## Calculated work function and surface energy of films that contain tungsten

The table lists the work function and surface energy of 9 films that contain tungsten. We calculate all values with PBE in CP2K.

| crystal | crystal structure | film | work function (eV) | surface energy (J/m²) |
|---|---|---|---|---|
| W2Mo(100) | Cmmm | 9.0 Å | 4.738 | 3.2 |
| WSi3C4(11-20) | P3m1 | 7.8 Å | 4.897 | 2.3 |
| Nb3W(110) | Fm-3m | 4.6 Å | 4.530 | 2.3 |
| WSiGe(100) | I4mm | 9.8 Å | 4.855 | 2.3 |
| HfWO4(010) | Cmmm | 14.0 Å | 3.464 | 0.8 |
| NbWSi4(010) | P2_1/m | 9.1 Å | 4.268 | 2.2 |
| WN(10-10) | wurtzite | 5.0 Å | 5.047 | 1.1 |
| HfNbW2C3(11-20) | R3m | 4.7 Å | 3.902 | 2.9 |
| VWN2(100) | Imm2 | 7.1 Å | 4.515 | 2.6 |

Of all entries, W2Mo(100) shows the highest surface energy, at 3.2 J/m², while HfWO4(010) shows the lowest surface energy, at 0.8 J/m². No systematic connection between work function and surface energy appears in these data.